This table summarises the basal-plane lattice thermal conductivity at 300 K and volume per atom of 7 crystals that contain beryllium. The values are not measured but were calculated with PET-OMAD-S in UPET 0.3.1. It should be kept in mind that the mean atomic mass is determined by the formula, not by the calculations.

| crystal | basal-plane lattice thermal conductivity at 300 K (W/(m K)) | mean atomic mass (u) | volume per atom (Å³) |
|---|---|---|---|
| BeO (wurtzite) | 348 | 12.51 | 6.877 |
| Be2TeS (P-4m2) | 62 | 44.42 | 17.939 |
| BeGeAs2 (I-42d) | 36 | 57.87 | 19.608 |
| MgBeSe2 (P-4m2) | 26 | 47.81 | 21.161 |
| SrBe2N2 (I4/mcm) | 18 | 26.73 | 11.649 |
| KBe2BO3F2 (R32) | 4 | 17.10 | 11.949 |
| BeCd2Se3 (P3m1) | 3 | 78.46 | 24.216 |

The table shows a broad tendency for the mean atomic mass to follow the volume per atom: where the volume per atom is larger, the mean atomic mass is usually higher too. One departure concerns MgBeSe2 and BeGeAs2. With a volume per atom of 21.161 Å³, MgBeSe2 exceeds BeGeAs2 (19.608 Å³), while its mean atomic mass, at 47.81 u, is lower than that of BeGeAs2, at 57.87 u.